## Table of change in volume per atom and maximum atomic spin moment for phosphorus-doped crystals

Using the unnamed code with r2SCAN, we calculated the change in volume per atom and maximum atomic spin moment for 10 phosphorus-doped crystals. The table shows what came out.

| crystal | crystal structure | defect | change in volume (%) | max. spin moment of an atom (μB) |
|---|---|---|---|---|
| Co2B | I4/mcm | P-doped, cell of 24 atoms | 2.85 | 1.47 |
| SrAl4O7 | C2/c | P-doped, cell of 24 atoms | 3.59 | 0.40 |
| MgSe | wurtzite | P-doped, cell of 48 atoms | −0.07 | 0.46 |
| LuVO4 | I4_1/amd | P-doped, cell of 36 atoms | 3.25 | 0.36 |
| TiO2 | Pnma | P-doped, cell of 24 atoms | 5.79 | 0.49 |
| Ba2In2O5 | Ima2 | P-doped, cell of 36 atoms | 3.84 | 0.47 |
| Ga3InO6 | Cm | P-doped, cell of 30 atoms | 5.50 | 0.36 |
| CsCrS2 | R-3m | P-doped, cell of 28 atoms | 0.38 | 2.88 |
| SiO2 | P4_2/mnm | P-doped, cell of 24 atoms | 2.27 | 0.33 |
| Sc2Ge2O7 | C2/m | P-doped, cell of 33 atoms | 3.78 | 0.39 |

The maximum atomic spin moment does not follow the change in volume per atom in any obvious direction for this set.